# Elastic constant C44 and entropy at 298 K of crystals that contain arsenic

The table below lists the elastic constant C44 and entropy at 298 K of 10 crystals that contain arsenic, which we calculate with PBEsol in Quantum ESPRESSO 7.5.

| crystal | structure | C44 (GPa) | entropy at 298 K (J/(K·mol of atoms)) |
|---|---|---|---|
| Ca2AsI | R-3m | 19.37 | 40 |
| LaAs | rock salt | 28.67 | 39 |
| NaZnAs | P4/nmm | 21.35 | 37 |
| GaAs | zinc blende | 54.65 | 33 |
| LiZnAs | half-Heusler | 49.05 | 30 |
| GaAl3As4 | P-43m | 52.00 | 29 |
| Al4As3P | P-43m | 53.34 | 26 |
| AlBAs2 | R3m | 51.42 | 23 |
| YAsO4 | I4_1/amd | 61.45 | 19 |
| B3AsN2 | I-4m2 | 253.31 | 8 |

As a rule, where the entropy at 298 K is higher, the elastic constant C44 is lower. One departure is seen for GaAs, whose entropy at 298 K of 33 J/(K·mol of atoms) is higher than the 23 J/(K·mol of atoms) of AlBAs2, while its elastic constant C44 of 54.65 GPa is higher than the 51.42 GPa of AlBAs2. Of all crystals in the table, Ca2AsI has the highest entropy at 298 K (40 J/(K·mol of atoms)) and B3AsN2 the lowest (8 J/(K·mol of atoms)).